# Crystals of four elements: mean nearest-neighbour distance and formation energy

I ran PBE calculations in CP2K 2026.2 for 14 crystals of four elements. The table gives their mean nearest-neighbour distance and formation energy. The mean atomic mass column comes straight from the formula, not from any calculation.

| crystal | structure | mean nearest-neighbour distance (Å) | mean atomic mass (u) | formation energy (eV/atom) |
|---|---|---|---|---|
| MgGeTeSe | P4/mmm | 2.882 | 75.88 | -0.560 |
| Hf2WMoSi4 | Pmm2 | 2.645 | 93.64 | -0.290 |
| Al2In5SbAs6 | Imm2 | 2.639 | 85.67 | -0.275 |
| VWSi2Ge2 | Cmmm | 2.613 | 72.70 | -0.166 |
| PdIr3Si3Ge | Pm | 2.432 | 105.00 | -0.534 |
| Ti2NiPtSi4 | Pm | 2.411 | 57.73 | -0.500 |
| Ni3SnPbS2 | R-3m | 2.375 | 80.87 | -0.328 |
| Sr2CrAgO4 | P4/mmm | 2.230 | 49.89 | -1.812 |
| BaSrZr2O6 | Pmn2_1 | 2.230 | 50.34 | -3.277 |
| HfTiPb2O6 | I4/m | 2.146 | 73.68 | -2.452 |
| La2ScAlO6 | P4/mmm | 2.091 | 44.58 | -3.279 |
| HfTiRu2O8 | P2/m | 2.000 | 46.37 | -2.037 |
| AlGaIn2N4 | Cm | 1.997 | 47.80 | -0.372 |
| HfTi2RuO8 | P422 | 1.971 | 41.94 | -2.451 |

Crystals with a higher mean atomic mass mostly have a larger mean nearest-neighbour distance as well. It is a tendency, not a strict rule. PdIr3Si3Ge and MgGeTeSe go against this. PdIr3Si3Ge has the higher mean atomic mass, 105.00 u against 75.88 u. Yet its mean nearest-neighbour distance is smaller, 2.432 Å against 2.882 Å. For mean nearest-neighbour distance, MgGeTeSe is at the top with 2.882 Å. HfTi2RuO8 is at the bottom with 1.971 Å.